Maximum zone-centre phonon frequency without LO shift, product of resistivity and mean free path and Drude plasma energy computed for crystals of space group I4/mmm

This table lists the maximum zone-centre phonon frequency without LO shift, product of resistivity and mean free path and Drude plasma energy of 6 crystals of space group I4/mmm, calculated with r2SCAN in VASP 6.6.1.

```
crystal  max. phonon at Γ, no LO shift (cm⁻¹)  resistivity × mean free path (×10⁻¹⁶ Ω m²)  Drude plasma energy (eV)
Pt2W                                    177.7                                      34.683                     2.441
TiH2                                   1408.1                                      16.212                     3.227
Sc2BC2                                 1338.8                                      15.793                     3.837
TaPt2                                   179.0                                      14.392                     4.660
LaC2                                   1686.6                                      12.762                     5.744
YC2                                    1677.2                                      10.526                     7.003
```

LaC2 shows the highest maximum zone-centre phonon frequency without LO shift in the set, 1686.6 cm⁻¹, while Pt2W shows the lowest, 177.7 cm⁻¹. A higher maximum zone-centre phonon frequency without LO shift goes, for most of the crystals, with a higher Drude plasma energy. TiH2 and TaPt2 run against the tendency: with a maximum zone-centre phonon frequency without LO shift of 1408.1 cm⁻¹ against 179.0 cm⁻¹, TiH2 has the higher maximum zone-centre phonon frequency without LO shift, whereas its Drude plasma energy, 3.227 eV against 4.660 eV, is lower. The 3 crystals that contain carbon have a mean maximum zone-centre phonon frequency without LO shift of 1567.5 cm⁻¹, compared with 588.3 cm⁻¹ for the others. A similar maximum zone-centre phonon frequency without LO shift does not imply a similar Drude plasma energy: Pt2W (177.7 cm⁻¹, 2.441 eV) and TaPt2 (179.0 cm⁻¹, 4.660 eV) are an example.